Silicon-doped crystals that contain phosphorus, maximum gap near the Fermi level and distance to the site's neighbours

Values for maximum gap near the Fermi level and distance to the site's neighbours of 10 silicon-doped crystals that contain phosphorus come from r2SCAN calculations run in the unnamed plane-wave code.

```
crystal,crystal structure,defect,max. gap near the Fermi level (eV),mean distance to neighbours (Å)
Ga3As2P,I-4m2,"Si-doped, cell of 30 atoms",1.393,2.38
Ca2Be4As3P,Cm,"Si-doped, cell of 50 atoms",0.785,2.28
Ga4SbAsP2,Amm2,"Si-doped, cell of 32 atoms",0.621,2.42
AlGaInP3,C2,"Si-doped, cell of 36 atoms",1.755,2.29
Al4GaP5,Imm2,"Si-doped, cell of 30 atoms",1.802,2.28
In7As4P3,R3,"Si-doped, cell of 28 atoms",0.392,2.56
Ga4Sb2AsP,Pm,"Si-doped, cell of 32 atoms",0.399,2.40
In2AsP,Pmn2_1,"Si-doped, cell of 32 atoms",0.500,2.56
Ga7Sb3As3P,P1,"Si-doped, cell of 28 atoms",0.603,2.49
Ga5As4P,Cm,"Si-doped, cell of 50 atoms",1.226,2.38
```

With almost equal distance to the site's neighbours (2.28 Å and 2.29 Å), Si-doped Ca2Be4As3P and Si-doped AlGaInP3 still differ clearly in maximum gap near the Fermi level (0.785 eV and 1.755 eV). Crystals with a larger distance to the site's neighbours mostly have a smaller maximum gap near the Fermi level. Si-doped Ga3As2P and Si-doped Ca2Be4As3P go against this: Si-doped Ga3As2P has the larger distance to the site's neighbours (2.38 Å vs 2.28 Å), yet its maximum gap near the Fermi level is larger (1.393 eV vs 0.785 eV).